# Formation energy, minimum optical phonon frequency and mean nearest-neighbour distance of crystals that contain silicon

Using PET-MAD-S 1.6 as implemented in UPET, we obtain the formation energy, minimum optical phonon frequency and mean nearest-neighbour distance of 15 crystals that contain silicon, shown in the table.

| crystal | structure | formation energy (eV/atom) | min. optical phonon at Γ (cm⁻¹) | mean nearest-neighbour distance (Å) |
|---|---|---|---|---|
| NbWSiC | P3m1 | -0.29 | 166.0 | 2.3077 |
| NbW2Si6 | C222 | -0.33 | 156.8 | 2.5500 |
| W2SiGe | P-6m2 | 0.08 | 154.6 | 2.5160 |
| TiW2MoSi5 | Cm | -0.31 | 131.8 | 2.5869 |
| Ti4PdPt3Si4 | P-43m | -0.94 | 112.7 | 2.5352 |
| Ti2IrMoSi4 | Pm | -0.54 | 111.4 | 2.4684 |
| Zr2SiC | Pmmn | -0.79 | 89.5 | 2.3842 |
| ZrSi3Ge4 | Cm | 0.01 | 85.0 | 2.4435 |
| ZnSiSbP | R3m | 0.08 | 65.1 | 2.4221 |
| Na2SrSiS4 | I-42m | -1.52 | 59.3 | 2.3928 |
| Zr2SiPb | Pmn2_1 | -0.48 | 54.7 | 2.7431 |
| Ta4SiC3 | P6_3/mmc | -0.69 | 44.8 | 2.2628 |
| Si7Pb9 | Cm | 0.39 | 26.2 | 2.6474 |
| Pt2Si3 | P6_3/mmc | -0.53 | 24.1 | 2.4633 |
| TaV3Si3Ge | Pmm2 | -0.18 | -130.1 | 2.4588 |

No consistent trend links the mean nearest-neighbour distance to the minimum optical phonon frequency among the crystals listed. Averaged over the 4 crystals that contain tungsten, the minimum optical phonon frequency is 152.3 cm⁻¹, compared with 49.3 cm⁻¹ for the rest. We mark imaginary frequencies with a minus sign in the phonon table. Their presence shows that this form of the structure is not stable.